Crystals that contain indium: band gaps

For 10 crystals that contain indium, band gaps were calculated with HSEsol, using the unnamed plane-wave code. The table gives the results. The crystal structures were relaxed beforehand with LDA. Unlike the other columns, the mean atomic mass needs no calculation. The formula fixes it.

<table>
<tr><th>crystal</th><th>structure</th><th>mean atomic mass (u)</th><th>band gap (eV)</th></tr>
<tr><td>Y2ScInN4</td><td>R-3m</td><td>49</td><td>1.75</td></tr>
<tr><td>Sc3In2N5</td><td>R-3m</td><td>43</td><td>2.27</td></tr>
<tr><td>GaIn3Te4</td><td>I-42m</td><td>116</td><td>0.00</td></tr>
<tr><td>Na3InSe2</td><td>Pmmm</td><td>57</td><td>0.00</td></tr>
<tr><td>GaIn3P4</td><td>I-43m</td><td>67</td><td>0.00</td></tr>
<tr><td>Al3InSb4</td><td>R3m</td><td>85</td><td>1.41</td></tr>
<tr><td>Sc3GaInN5</td><td>R3m</td><td>39</td><td>2.18</td></tr>
<tr><td>InAu3Se2</td><td>Pmmm</td><td>144</td><td>0.00</td></tr>
<tr><td>InB3Sb4</td><td>R3m</td><td>79</td><td>0.00</td></tr>
<tr><td>Ga3InSb4</td><td>R3m</td><td>101</td><td>0.54</td></tr>
</table>

Mean atomic mass and band gap tend to move in opposite directions. A higher mean atomic mass usually comes with a smaller band gap. The tendency does not always hold. For Al3InSb4, the mean atomic mass is higher than for Na3InSe2 (85 u against 57 u), and still its band gap is larger (1.41 eV against 0.00 eV). The same break shows for Ga3InSb4 against GaIn3P4. With the higher mean atomic mass, 101 u against 67 u, Ga3InSb4 still has a band gap that is larger, 0.54 eV against 0.00 eV. Averaged over the 3 crystals that contain scandium, the band gap comes to 2.07 eV. Over the others it comes to 0.28 eV.